Calculated maximum atomic spin moment and formation energy of crystals of space group P4/mmm

We calculated the maximum atomic spin moment and formation energy of 9 crystals of space group P4/mmm with PBE+U in VASP. The results are collected in the table below. Only the mean atomic mass does not come from the calculations. It is computed from the formula.

```
crystal	max. spin moment of an atom (μB)	formation energy (eV/atom)	mean atomic mass (u)
K4MnCuF8	4.7	-2.781	30
BaSr4V5O15	1.2	-2.885	39
Na4MnCuF8	4.6	-2.664	26
SrEuAl2O5	6.7	-3.261	42
Sr4Cr3MoO12	2.9	-2.706	40
K3ZnFe2F9	3.8	-2.812	31
KNaNiF4	1.8	-2.702	28
BaLaV2O6	1.4	-3.051	47
K3Fe2NiF9	3.8	-2.756	31
```

When the crystals are compared by formation energy, those with a higher formation energy mostly have a lower mean atomic mass. The tendency does not hold for Sr4Cr3MoO12 and K3ZnFe2F9. For Sr4Cr3MoO12, the formation energy is -2.706 eV/atom and the mean atomic mass is 40 u. For K3ZnFe2F9, they are -2.812 eV/atom and 31 u. So Sr4Cr3MoO12 has the higher formation energy but the higher mean atomic mass. The highest formation energy in the table belongs to Na4MnCuF8 (-2.664 eV/atom), and the lowest to SrEuAl2O5 (-3.261 eV/atom). For Sr4Cr3MoO12 and KNaNiF4, the formation energy is -2.706 eV/atom and -2.702 eV/atom, respectively, which is nearly the same. The mean atomic mass is 40 u and 28 u, which is clearly different.